A table of maximum shift of a host atom, defect formation energy and outward shift of the neighbours for point defects in crystals that contain germanium

For 14 point defects in crystals that contain germanium, the following table gives the maximum shift of a host atom, defect formation energy and outward shift of the neighbours as calculated with PET-OMat-S in UPET.

| crystal | crystal structure | defect | max. shift of a host atom (Å) | defect formation energy (eV) | mean outward shift of neighbours (Å) |
|---|---|---|---|---|---|
| Si4Ge | R3m | Si-on-Ge antisite (site 2 of 2), cell of 40 atoms | 0.041 | 0.0 | -0.034 |
| Si11Ge2Sn3 | R3m | Sn-on-Si antisite (site 11 of 11), cell of 48 atoms | 0.200 | 0.0 | 0.174 |
| LiPd2Ge | Heusler | Ge-on-Pd antisite, cell of 32 atoms | 0.065 | 1.2 | 0.034 |
| WSiGe | I4mm | Ge vacancy, cell of 26 atoms | 0.175 | 1.7 | -0.012 |
| Si3Ge3C2 | P3m1 | Si vacancy (site 1 of 3), cell of 31 atoms | 0.360 | 2.2 | 0.126 |
| Hf2Ge | I4/mcm | Hf vacancy, −2% biaxial strain in the (001) plane, cell of 23 atoms | 0.235 | 2.3 | -0.007 |
| Si3Ge2 | R3m | Si vacancy (site 6 of 6), cell of 39 atoms | 0.379 | 2.4 | -0.141 |
| SiGe | I-4m2 | Ge vacancy (next to 2 Ge and 2 Si), −0.8% biaxial strain in the (001) plane, cell of 29 atoms | 0.499 | 2.5 | -0.432 |
| Zr3Ti3SiGe2 | P-62m | Ti vacancy, cell of 26 atoms | 0.158 | 2.6 | -0.019 |
| ThGeSe | I4/mmm | Ge-on-Se antisite, cell of 30 atoms | 0.080 | 2.9 | -0.036 |
| YCo2Ge2 | I4/mmm | Y vacancy, cell of 24 atoms | 0.055 | 3.7 | 0.000 |
| NbWSi3Ge | Pm | Nb vacancy (next to 2 Ge and 8 Si), cell of 23 atoms | 0.107 | 3.8 | -0.036 |
| Si2Ge3SnN8 | Imm2 | Ge vacancy (6-fold site), cell of 27 atoms | 0.195 | 7.0 | 0.147 |
| Si3Ge3N8 | P-6 | Si vacancy, cell of 27 atoms | 0.240 | 11.2 | 0.127 |

No crystal here goes above the maximum shift of a host atom of the Ge vacancy in SiGe, which is 0.499 Å, or below that of the Si-on-Ge antisite in Si4Ge, which is 0.041 Å. Sorting by maximum shift of a host atom leaves the defect formation energy scattered without a clear pattern. The 10 crystals that contain silicon have a mean maximum shift of a host atom of 0.235 Å. The others average 0.109 Å.

All defects here are neutral. Their energies refer to atoms exchanged with the pure elements.